### Calculated mean nearest-neighbour distance and density for crystals that contain bromine

The table lists the mean nearest-neighbour distance and density of 18 crystals that contain bromine, all calculated with PBE+D3(BJ) in VASP.

```
crystal              mean nearest-neighbour distance (Å)  density (g/cm³)
Mg4Pb2I11Br (Pm)                                  2.9905             5.17
Ca6Sb3Br2Cl (P31m)                                2.9248             3.23
SbBr3 (C2/m)                                      2.8237             4.43
Mg2BiBr (R3m)                                     2.7818             4.32
SbBr3 (R-3)                                       2.7574             4.45
Sc2Bi2As3Br3 (C2/m)                               2.7351             5.93
K2SeBr3Cl3 (R-3m)                                 2.6960             3.19
VBr2 (CdI2 type)                                  2.6206             4.69
ZrHfBr3Cl3 (P-62m)                                2.5777             4.51
Zr2Br7Cl (P1)                                     2.5371             4.05
AuBr (P4_2/ncm)                                   2.4848             8.42
K2Na2Br2O (I4/mmm)                                2.4842             2.58
Sr2CoBr2O2 (I4/mmm)                               2.4458             5.26
Ir2Br3Cl3 (Pm)                                    2.4204             5.78
Ru2Br3Cl3 (Pm)                                    2.4103             4.68
TiBr2Cl2 (Cmmm)                                   2.4027             2.62
Au5HBr4 (I4/mmm)                                  2.2452             8.13
HfBr2F2 (Cmmm)                                    2.2411             4.43
```

Of all entries, AuBr shows the highest density (8.42 g/cm³), while K2Na2Br2O shows the lowest density (2.58 g/cm³). Here the mean nearest-neighbour distance gives no clear guide to the density. AuBr and K2Na2Br2O have nearly the same mean nearest-neighbour distance, 2.4848 Å and 2.4842 Å, yet their density differs clearly: 8.42 g/cm³ against 2.58 g/cm³.